# Table of calculated distance to the site's neighbours, change in volume per atom and maximum gap near the Fermi level: point defects in crystals that contain sulfur

The following table gives the distance to the site's neighbours, change in volume per atom and maximum gap near the Fermi level of 7 point defects in crystals that contain sulfur, as calculated in VASP with HSE06+D3.

```
crystal	crystal structure	defect	mean distance to neighbours (Å)	change in volume (%)	max. gap near the Fermi level (eV)
GaS	R-3m	12.5% Al	2.34	0.12	2.6
SiS2	CdI2 type	3.12% Se	2.41	0.67	2.1
HgS	P3_221	8.33% Cd	2.49	-2.69	2.3
SnS2	P6_3mc	25% Se	2.51	-1.59	1.1
Sb2AsS2	C2/m	Mn-doped, cell of 30 atoms	2.55	-1.69	0.4
Sb2S3	Pnma	As-doped, cell of 40 atoms	2.67	0.68	0.9
Bi2Te2S	R-3m	Sb-doped, cell of 35 atoms	2.98	-0.23	0.8
```

In most cases, a larger maximum gap near the Fermi level goes together with a smaller distance to the site's neighbours. Compare HgS with 8.33% Cd and SiS2 with 3.12% Se: the maximum gap near the Fermi level is larger for HgS with 8.33% Cd (2.3 eV as opposed to 2.1 eV), yet the distance to the site's neighbours of HgS with 8.33% Cd is larger, at 2.49 Å against 2.41 Å. The largest maximum gap near the Fermi level in the table belongs to GaS with 12.5% Al (2.6 eV), and the smallest belongs to Mn-doped Sb2AsS2 (0.4 eV).